For this table we took 17 crystals of space group C2/m and ran PBEsol calculations in the unnamed code to get their density and mean nearest-neighbour distance. We did not compute the mean atomic mass. We just read it off the chemical formula.

| crystal | density (g/cm³) | mean nearest-neighbour distance (Å) | mean atomic mass (u) |
|---|---|---|---|
| CaZrC4 | 3.9 | 1.659 | 29.89 |
| Y2ScCu3O6 | 5.0 | 1.907 | 42.45 |
| In3Cu5O4 | 6.4 | 1.977 | 60.52 |
| ZrTi5N6 | 5.9 | 2.084 | 34.55 |
| Si7C | 2.5 | 2.133 | 26.08 |
| Ba3IrO6 | 7.1 | 2.138 | 70.02 |
| Sc4AlN5 | 4.3 | 2.169 | 27.68 |
| Co3Pt2Si10 | 6.8 | 2.302 | 56.52 |
| FeCo3Si2 | 7.6 | 2.308 | 48.14 |
| CaZrCo4Si4 | 5.8 | 2.353 | 47.94 |
| Co3Ni8Pt | 10.7 | 2.451 | 70.12 |
| HfTiSi4 | 6.3 | 2.510 | 56.45 |
| Ag2Mo3 | 10.7 | 2.610 | 100.72 |
| TaPd5 | 13.3 | 2.714 | 118.84 |
| Ta4NbMo | 14.7 | 2.769 | 152.11 |
| Hg8Te4Se3S | 10.1 | 2.851 | 149.01 |
| Tl2BiSbTe4 | 7.8 | 3.143 | 156.24 |

On the whole, mean nearest-neighbour distance and mean atomic mass moved together here. Where the mean nearest-neighbour distance was larger, the mean atomic mass was mostly higher. One exception was Sc4AlN5 against In3Cu5O4. Sc4AlN5 had the larger mean nearest-neighbour distance (2.169 Å against 1.977 Å), yet its mean atomic mass was lower, 27.68 u against 60.52 u.